Ionisation energy, minimum direct gap and electron affinity of films with (110) faces that contain antimony: calculated values

The table lists 10 films with (110) faces that contain antimony together with their ionisation energy, minimum direct gap and electron affinity. All values were calculated with HSE06 in VASP. All crystal structures had been optimized with r2SCAN before the calculations.

```
crystal          crystal structure                     film  ionisation energy (eV)  minimum direct gap (eV)  electron affinity (eV)
InSb(110)              zinc blende                    4.7 Å                   5.195                     1.98                    3.49
AlSb(110)              zinc blende                    8.7 Å                   5.320                     1.92                    3.91
GaSb(110)              zinc blende                    8.8 Å                   4.917                     1.67                    3.72
Al7Sb2As5(110)                   –  14 Å, Sb at the surface                   5.198                     1.65                    4.21
ZnSnSb2(110)                 I-42d                    4.4 Å                   5.180                     1.35                    4.14
In2SbAs(110)                 I-42d                   11.2 Å                   5.044                     1.18                    3.86
BeSnSb2(110)                 I-42d                   19.2 Å                   4.827                     0.75                    4.37
ScNiSb(110)           half-Heusler                   12.8 Å                   3.950                     0.55                    3.48
Hf2InPt2Sb(110)              I-42d                    4.5 Å                   4.135                     0.34                    3.83
YPtSb(110)            half-Heusler                   13.8 Å                   3.759                     0.20                    3.56
```

The minimum direct gap ranges from 0.20 eV for YPtSb(110) to 1.98 eV for InSb(110). So InSb(110) has the largest value, and YPtSb(110) has the smallest. The ionisation energy and the minimum direct gap go roughly hand in hand here. A higher ionisation energy generally comes with a larger minimum direct gap. An exception to the trend: ZnSnSb2(110) has a higher ionisation energy than GaSb(110) (5.180 eV against 4.917 eV), but a smaller minimum direct gap (1.35 eV against 1.67 eV).